# Surface energy, ionisation energy, minimum direct gap and electron affinity of films with (111) faces from calculation

We calculated the surface energy, ionisation energy, minimum direct gap and electron affinity of 9 films with (111) faces using r2SCAN as implemented in GPAW, and the results are collected in the following table.

\begin{tabular}{lrrrrrr}
\hline
crystal & crystal structure & film & surface energy (J/m²) & ionisation energy (eV) & minimum direct gap (eV) & electron affinity (eV) \\
\hline
Cs2SnCl6(111) & Fm-3m & 6.2 Å & 0.1 & 7.1 & 3.53 & 3.613 \\
K2Te(111) & antifluorite & 9.5 Å & 0.2 & 3.6 & 2.61 & 1.067 \\
CaCl2(111) & fluorite & 3.8 Å & 0.2 & 7.7 & 5.85 & 2.023 \\
Ba2Si(111) & antifluorite & 9.3 Å & 0.3 & 2.0 & 0.62 & 1.613 \\
SrF2(111) & fluorite & 9.9 Å & 0.4 & 8.1 & 7.27 & 0.901 \\
CdF2(111) & fluorite & 15.6 Å & 0.5 & 8.6 & 4.13 & 4.676 \\
Mg3P2(111) & Pn-3m & 3.5 Å & 0.6 & 4.3 & 1.74 & 2.597 \\
Mg2Ge(111) & antifluorite & 7.4 Å & 0.7 & 3.4 & 1.21 & 2.410 \\
Cu2O(111) & Pn-3m & 4.9 Å & 1.0 & 5.3 & 0.97 & 4.325 \\
\hline
\end{tabular}

The ionisation energy and the minimum direct gap tend to increase together, so that crystals whose ionisation energy is higher mostly show a larger minimum direct gap. Not all pairs follow the trend. For Cu2O(111), the ionisation energy is higher than for K2Te(111) (5.3 eV against 3.6 eV), while the minimum direct gap of Cu2O(111) (0.97 eV) is smaller than that of K2Te(111) (2.61 eV). Of all entries, SrF2(111) shows the largest minimum direct gap, 7.27 eV, and Ba2Si(111) the smallest, 0.62 eV.